# Calculated density of states near the Fermi level and work function of sheets that contain tin

Calculated values of density of states near the Fermi level and work function are tabulated for 8 sheets that contain tin. The method is PBE and the program SIESTA.

| crystal | DOS within 0.2 eV of the Fermi level (states/eV per atom) | work function (eV) |
|---|---|---|
| CuSn5O6 | 0.08 | 4.478 |
| In4GeSnTe8 | 0.25 | 5.066 |
| VSnSe4 | 0.50 | 5.485 |
| SnTe2 | 0.48 | 5.115 |
| TaSnSe4 | 0.44 | 5.244 |
| WSnTe4 | 0.51 | 4.775 |
| TaSnS4 | 0.42 | 5.559 |
| MoSnS4 | 0.38 | 5.794 |

The density of states near the Fermi level does not follow the work function in any evident way in these data. With almost equal work functions, 5.066 eV for In4GeSnTe8 and 5.115 eV for SnTe2, the two still differ clearly in density of states near the Fermi level (0.25 states/eV per atom, 0.48 states/eV per atom).